Here are 10 films with (11-20) faces that contain sulfur. For each one we give the minimum direct gap, electron affinity and mean nearest-neighbour distance, calculated with PBEsol in VASP.

```
crystal           crystal structure                   film  minimum direct gap (eV)  electron affinity (eV)  mean nearest-neighbour distance (Å)
MgS(11-20)                 wurtzite                  6.0 Å                    3.240                     3.0                                 2.39
SrCa4S5(11-20)                 R-3m                  4.0 Å                    2.877                     2.0                                 2.65
Mg2Zn3S5(11-20)                 R3m                  5.8 Å                    2.814                     3.3                                 2.30
CdS(11-20)                 wurtzite                  4.1 Å                    2.369                     3.8                                 2.45
CdPbTeS(11-20)                  R3m                  4.2 Å                    2.084                     3.5                                 2.61
MgS2(11-20)                    R-3m                  3.9 Å                    1.967                     3.9                                 2.20
Cd2SeS(11-20)                   R3m                  8.4 Å                    1.510                     4.3                                 2.51
ScInS2(11-20)                     –  7 Å, S at the surface                    1.142                     4.0                                 2.51
MgHg2Te2S(11-20)               P3m1                  8.9 Å                    1.055                     4.3                                 2.59
NaBiSeS(11-20)                  R3m                  6.1 Å                    0.727                     4.0                                 2.69
```

MgS(11-20) has the largest minimum direct gap in the table, at 3.240 eV. NaBiSeS(11-20) has the smallest minimum direct gap, at 0.727 eV. Crystals with a larger electron affinity tend to have a smaller minimum direct gap. Take Cd2SeS(11-20) and NaBiSeS(11-20). The electron affinity of Cd2SeS(11-20) is larger, 4.3 eV against 4.0 eV. But its minimum direct gap is larger, 1.510 eV against 0.727 eV.